Defect formation energy and maximum shift of a host atom for a set of point defects in crystals that contain arsenic

Calculations with PET-MAD-S 1.6 in UPET gave the defect formation energy and maximum shift of a host atom of 14 point defects in crystals that contain arsenic, which are listed here.

```
crystal,crystal structure,defect,defect formation energy (eV),max. shift of a host atom (Å)
GaB2As3,P3m1,"F interstitial, cell of 37 atoms",-2.00,0.1
Al3SbAs2,P3m1,"As-on-Sb antisite, cell of 54 atoms",-0.83,0.1
AlGa3As3P,R3m,"P-on-As antisite (next to 1 Al and 3 Ga), cell of 32 atoms",-0.14,0.1
In2AsP,I-42d,"P-on-As antisite, cell of 32 atoms",0.04,0.1
In4SbAs2P,Amm2,"Sb-on-P antisite, cell of 32 atoms",0.21,0.2
In3AsP2,P-3m1,"P interstitial, cell of 25 atoms",0.99,1.1
Sb2As2Te5Se,Cm,"Te vacancy (site 3 of 5), cell of 29 atoms",1.42,0.8
Ga2AsP,R3m,"Ga-on-As antisite (site 2 of 2), cell of 32 atoms",2.07,0.0
AlGa5As6,Cm,"As-on-Ga antisite (site 3 of 5), cell of 24 atoms",2.17,0.1
In3AsN2,P6_3mc,"As-on-In antisite (next to 4 N), cell of 36 atoms",2.49,0.3
Al2GaAs2N,Imm2,"Ga vacancy, cell of 29 atoms",2.70,0.9
Al4GaSbAs4,R3m,"Ga-on-As antisite (site 3 of 4), cell of 40 atoms",2.76,0.0
CdPd5As,P4/mmm,"Pd-on-As antisite, cell of 28 atoms",3.27,0.1
CaPd2As2,I4/mmm,"As-on-Ca antisite, cell of 25 atoms",3.75,0.2
```

Of the crystals listed, the As-on-Ca antisite in CaPd2As2 has the highest defect formation energy (3.75 eV) and the F interstitial in GaB2As3 the lowest defect formation energy (-2.00 eV). Within this set, the maximum shift of a host atom does not follow the defect formation energy in any clear way.